# Computed values of bulk modulus, longitudinal speed of sound and minimum direct gap for crystals that contain oxygen

Calculated values of the bulk modulus, longitudinal speed of sound and minimum direct gap are given below for 13 crystals that contain oxygen. They were obtained with PBE+U, using the unnamed code.

| crystal | structure | bulk modulus (GPa) | longitudinal speed of sound (km/s) | minimum direct gap (eV) |
|---|---|---|---|---|
| ZrSiO4 | F-43m | 102.74 | 7.79 | 4.89 |
| TiSiO4 | F-43m | 111.16 | 8.89 | 4.33 |
| La2SnPbO6 | R-3 | 85.09 | 4.45 | 3.00 |
| SnSiO4 | F-43m | 104.75 | 7.23 | 2.79 |
| La2HfPbO6 | R-3 | 89.03 | 4.41 | 2.78 |
| La2ZrPbO6 | R-3 | 87.49 | 4.67 | 2.76 |
| AlGaCu2O4 | P-3m1 | 153.25 | 6.56 | 2.69 |
| La2TiPbO6 | R-3 | 91.94 | 4.68 | 2.37 |
| SrCeO3 | P3m1 | 103.24 | 4.90 | 2.24 |
| ScGaCu2O4 | P-3m1 | 135.02 | 6.18 | 2.07 |
| HfGeO4 | Cmmm | 205.39 | 6.75 | 1.50 |
| GaInCu2O4 | P-3m1 | 126.49 | 5.43 | 1.48 |
| ZrGeO4 | Cmmm | 198.82 | 7.81 | 1.32 |

The bulk modulus and the longitudinal speed of sound are broadly related in the same sense, a higher bulk modulus usually going with a higher longitudinal speed of sound. Comparison of ScGaCu2O4 with ZrSiO4 shows a departure from this pattern. The bulk modulus of ScGaCu2O4 is higher (135.02 GPa compared with 102.74 GPa), whereas its longitudinal speed of sound is lower (6.18 km/s compared with 7.79 km/s). The 3 crystals that contain silicon have a mean longitudinal speed of sound of 7.97 km/s, while the mean for the remaining crystals is 5.58 km/s.